### Calculated distance to the site's neighbours and change in volume per atom for point defects in crystals that contain selenium

This table covers 15 point defects in crystals that contain selenium. The columns give distance to the site's neighbours and change in volume per atom, calculated with r2SCAN+D3(BJ) using VASP.

| crystal | crystal structure | defect | mean distance to neighbours (Å) | change in volume (%) |
|---|---|---|---|---|
| PtSnSe2S2 | P2/m | Al-doped, cell of 24 atoms | 2.52 | −2.41 |
| HfSeS | P-3m1 | Ge-doped, cell of 24 atoms | 2.47 | −1.16 |
| Ga3In5Se5S3 | Cm | 10% Cd | 2.59 | −0.92 |
| Sn3Se4S2 | P-3m1 | P-doped, cell of 36 atoms | 2.59 | −0.78 |
| Hf2Se3S | P3m1 | As-doped, cell of 24 atoms | 2.64 | −0.66 |
| HfSn2SeS5 | P3m1 | P-doped, cell of 36 atoms | 2.61 | −0.44 |
| Sb2TeSe2 | R3m | 14.3% Bi | 2.99 | 0.21 |
| Sb4Te5Se | P2/m | Cl-doped, cell of 40 atoms | 3.16 | 0.40 |
| In4Se3S | P3m1 | 8.33% Br | 2.87 | 0.50 |
| TaMo3Se8 | P-6m2 | 3.12% Bi | 2.88 | 0.71 |
| Ga8Te3Se5 | P3m1 | 20% Sb | 2.69 | 1.29 |
| HfTiSe4 | P-3m1 | Bi-doped, cell of 24 atoms | 2.93 | 1.32 |
| Sn4SeS7 | Pm | Bi-doped, cell of 24 atoms | 2.72 | 1.37 |
| Ta2Se | P4/nmm | 6.25% Sb | 3.04 | 2.34 |
| ZrSe3 | P2_1/m | 16.7% Bi | 3.06 | 3.72 |

For the distance to the site's neighbours, Ge-doped HfSeS marks the low end of the table and Cl-doped Sb4Te5Se the high end. As a tendency, a larger distance to the site's neighbours goes with a larger change in volume per atom.

The tendency does not hold for Cl-doped Sb4Te5Se and Bi-doped Sn4SeS7. Cl-doped Sb4Te5Se has a larger distance to the site's neighbours (3.16 Å vs. 2.72 Å). Its change in volume per atom is nonetheless smaller (0.40 % vs. 1.37 %). Sb2TeSe2 with 14.3% Bi and Ga8Te3Se5 with 20% Sb form one more exception. Sb2TeSe2 with 14.3% Bi has the larger distance to the site's neighbours of the two, 2.99 Å against 2.69 Å. Its change in volume per atom is smaller all the same, 0.21 % against 1.29 %. The mean distance to the site's neighbours is 2.63 Å among the 8 crystals that contain sulfur. It is 2.96 Å among the others.